**Table: bulk modulus, volume per atom and Fermi velocity for crystals with the rock-salt structure**

For 12 crystals with the rock-salt structure we calculated the bulk modulus, volume per atom and Fermi velocity with AM05 in SIESTA 5.4.2, and the results are in the table below.

<table>
<tr><th>crystal</th><th>bulk modulus (GPa)</th><th>volume per atom (Å³)</th><th>mean Fermi velocity (×10⁵ m/s)</th></tr>
<tr><td>SnSb</td><td>60</td><td>28.64</td><td>13.8</td></tr>
<tr><td>YBi</td><td>61</td><td>30.48</td><td>7.5</td></tr>
<tr><td>SnAs</td><td>72</td><td>23.96</td><td>15.0</td></tr>
<tr><td>SnP</td><td>79</td><td>21.39</td><td>14.3</td></tr>
<tr><td>LaS</td><td>88</td><td>24.85</td><td>7.2</td></tr>
<tr><td>YS</td><td>102</td><td>20.40</td><td>9.2</td></tr>
<tr><td>TaGe</td><td>165</td><td>17.64</td><td>6.0</td></tr>
<tr><td>ZrN</td><td>270</td><td>11.84</td><td>10.6</td></tr>
<tr><td>TaB</td><td>272</td><td>11.81</td><td>6.4</td></tr>
<tr><td>HfN</td><td>286</td><td>11.41</td><td>11.3</td></tr>
<tr><td>TiN</td><td>298</td><td>9.35</td><td>7.4</td></tr>
<tr><td>TaC</td><td>354</td><td>10.90</td><td>9.8</td></tr>
</table>

There is a rough trend that the bulk modulus is lower where the volume per atom is larger. YBi and SnSb do not follow this. The volume per atom of YBi is larger (30.48 Å³ versus 28.64 Å³), but its bulk modulus of 61 GPa is higher than the 60 GPa of SnSb. In the series TiN 9.35 Å³, ZrN 11.84 Å³, HfN 11.41 Å³, only one element changes, moving down a group, but the volume per atom neither rises nor falls all the way.